Crystals that contain lutetium: effective electron mass and minimum direct gap

Calculated values of effective electron mass and minimum direct gap follow for 14 crystals that contain lutetium. Method: LAK. Program: VASP 6.6.1. Before these calculations, the structures were relaxed with PBE. Note on the mass column: it is taken from the formula and was not calculated.

```
crystal    structure  electron mass (mₑ)  mean atomic mass (u)  minimum direct gap (eV)
La2LuAlO6     P4/mmm                 0.6                 57.58                     2.80
LuAlGa2O6         Cm                 0.3                 43.74                     3.56
Lu2ZnS4       spinel                 0.3                 77.65                     1.59
LaLu2AlO6       P3m1                 0.5                 61.18                     3.80
Lu2TaNbO8         C2                 3.1                 62.65                     4.33
LuAlBi2O6     P4/mmm                 0.2                 71.59                     0.61
Lu2CdS4       spinel                 0.3                 84.37                     2.05
LaLuO3          P3m1                 1.2                 72.38                     5.07
LuScTa2O8       Imm2                 1.1                 59.15                     4.06
LuScTa2O8        I-4                 2.7                 59.15                     4.77
LaLu2ScO6       P3m1                 1.3                 62.98                     4.38
LuSc2AlO6     P4/mmm                 0.8                 38.79                     0.49
LuAl2GaO6         R3                 0.4                 39.47                     4.89
LaLuAl2O6         R3                 4.6                 46.38                     5.94
```

- The minimum direct gap of LaLuAl2O6 is the largest in the set (5.94 eV). The minimum direct gap of LuSc2AlO6 is the smallest (0.49 eV).
- The trend is positive. Crystals whose minimum direct gap is larger usually show a larger effective electron mass.
- The trend fails for LuAlGa2O6 and LuSc2AlO6. Of the two, LuAlGa2O6 has the larger minimum direct gap, at 3.56 eV against 0.49 eV. Yet its effective electron mass of 0.3 mₑ is smaller than the 0.8 mₑ of LuSc2AlO6.
- A similar minimum direct gap does not mean a similar effective electron mass. Lu2TaNbO8 and LaLu2ScO6 show 4.33 eV and 4.38 eV, but 3.1 mₑ and 1.3 mₑ.